Results for crystals of four elements: elastic constant C11, maximum zone-centre phonon frequency without LO shift and bulk modulus

Using Quantum ESPRESSO at the PBEsol level, we calculated the elastic constant C11, maximum zone-centre phonon frequency without LO shift and bulk modulus of 8 crystals of four elements. The results are tabulated below.

| crystal | structure | C11 (GPa) | max. phonon at Γ, no LO shift (cm⁻¹) | bulk modulus (GPa) |
|---|---|---|---|---|
| TaNbRuW | F-43m | 466 | 246.81 | 264.94 |
| SrMg2AsP | P3m1 | 107 | 293.23 | 53.95 |
| Cs2RbInF6 | Fm-3m | 72 | 491.96 | 33.29 |
| TiTaCN | P4/mmm | 580 | 634.40 | 322.72 |
| GaInAg2O4 | P-3m1 | 188 | 659.92 | 136.39 |
| ZnGa4CdO8 | F-43m | 232 | 739.94 | 180.61 |
| ScGaCu2O4 | P-3m1 | 224 | 748.77 | 156.80 |
| SiGeSn2O8 | I-4m2 | 342 | 951.00 | 197.91 |

No clear trend links the maximum zone-centre phonon frequency without LO shift to the bulk modulus across this set. The 4 crystals that contain oxygen have a mean maximum zone-centre phonon frequency without LO shift of 774.91 cm⁻¹, compared with 416.60 cm⁻¹ for the rest.